Computed maximum shift of a host atom, defect formation energy and outward shift of the neighbours of selected point defects in crystals that contain aluminium

This table reports calculated maximum shift of a host atom, defect formation energy and outward shift of the neighbours for 11 point defects in crystals that contain aluminium. The calculations used PET-MAD-S 1.6 in UPET.

```
crystal    crystal structure                                                defect  max. shift of a host atom (Å)  defect formation energy (eV)  mean outward shift of neighbours (Å)
Li2AlPd                F-43m  Li vacancy (next to 4 Al and 4 Li), cell of 63 atoms                           0.26                         0.931                                -0.140
NbAl10Mo                P312            Al vacancy (site 5 of 5), cell of 35 atoms                           0.12                         1.773                                -0.036
TiNb2AlC2               P3m1     Al-on-Ti antisite (6-fold site), cell of 48 atoms                           0.02                         2.965                                -0.019
Hf4AlN3             P6_3/mmc             N vacancy (site 2 of 2), cell of 47 atoms                           0.02                         3.494                                -0.006
Al4CuRu                 R-3m                   Ru-on-Cu antisite, cell of 24 atoms                           0.02                        -0.260                                 0.005
TiNbAl6                 Cmmm                   Nb-on-Ti antisite, cell of 48 atoms                           0.01                        -0.163                                 0.009
AlPtMo6                 Pm-3                   Pt-on-Al antisite, cell of 32 atoms                           0.02                         1.203                                 0.024
ZrAl3                 I4/mmm     Zr-on-Al antisite (site 3 of 3), cell of 32 atoms                           0.10                         2.500                                 0.035
AlAs               rock salt                   As-on-Al antisite, cell of 54 atoms                           0.04                         1.594                                 0.038
Al3Cu                   C2/m                   Al-on-Cu antisite, cell of 48 atoms                           0.08                         0.355                                 0.043
Ba3Al2Si2               Immm                   Al-on-Si antisite, cell of 35 atoms                           0.07                         0.860                                 0.056
```

Sorting the crystals by maximum shift of a host atom does not produce any clear ordering in defect formation energy. Only neutral defects are treated, and their energies are referenced to the pure elements, with which atoms are exchanged.